**Computed volume per atom and density of elemental crystals**

The volume per atom and density given here for 13 elemental crystals were obtained by calculation, using r2SCAN as implemented in the unnamed code.

| crystal | structure | volume per atom (Å³) | density (g/cm³) |
|---|---|---|---|
| Ba | fcc | 67.56 | 3.38 |
| Ti | P-3m1 | 17.38 | 4.57 |
| Ni | diamond | 15.76 | 6.18 |
| Se | Cmce | 30.64 | 4.28 |
| F | Cmce | 14.25 | 2.21 |
| Pb | hcp | 30.83 | 11.16 |
| Ge | diamond | 22.84 | 5.28 |
| C | Cmmm | 5.76 | 3.46 |
| Rh | P6_3/mmc | 13.76 | 12.42 |
| Sn | P6_3/mmc | 35.37 | 5.57 |
| Ga | hcp | 18.02 | 6.42 |
| C | C2/m | 9.23 | 2.16 |
| W | fcc | 16.18 | 18.87 |

The density does not follow the volume per atom in any clear way here. Density is the mean atomic mass divided by the volume per atom. With the mass in u and the volume in Å³, multiplying by 1.6605 gives the density in g/cm³. Although Se and Pb are almost equal in volume per atom (30.64 Å³ against 30.83 Å³), the density of Se is 4.28 g/cm³ and that of Pb is 11.16 g/cm³. Of all crystals in the table, W has the highest density (18.87 g/cm³) and C (C2/m) the lowest (2.16 g/cm³).